## Bulk modulus and formation energy of crystals of space group R-3m that contain niobium

Listed here are 7 crystals of space group R-3m that contain niobium with their bulk modulus and formation energy, all calculated at the MACE-MPA-0 level using MACE 0.3.16.

| crystal | bulk modulus (GPa) | formation energy (eV/atom) |
|---|---|---|
| TiNbO4 | 235.3 | -2.6923 |
| Hf4NbN5 | 280.2 | -1.6668 |
| HfNb4C5 | 319.8 | -0.6579 |
| TaNbAl2Fe4 | 242.4 | -0.3964 |
| TaNbGa2Fe4 | 218.3 | -0.2541 |
| TaNbIn2Fe4 | 167.4 | 0.0264 |
| TaNb | 207.0 | 0.1618 |

On the whole, the bulk modulus is lower where the formation energy is higher. Not every pair fits. HfNb4C5 has a formation energy of -0.6579 eV/atom and TiNbO4 one of -2.6923 eV/atom, yet the bulk modulus of HfNb4C5 (319.8 GPa) is higher than that of TiNbO4 (235.3 GPa). HfNb4C5 has the highest bulk modulus in the table (319.8 GPa), and TaNbIn2Fe4 the lowest bulk modulus (167.4 GPa).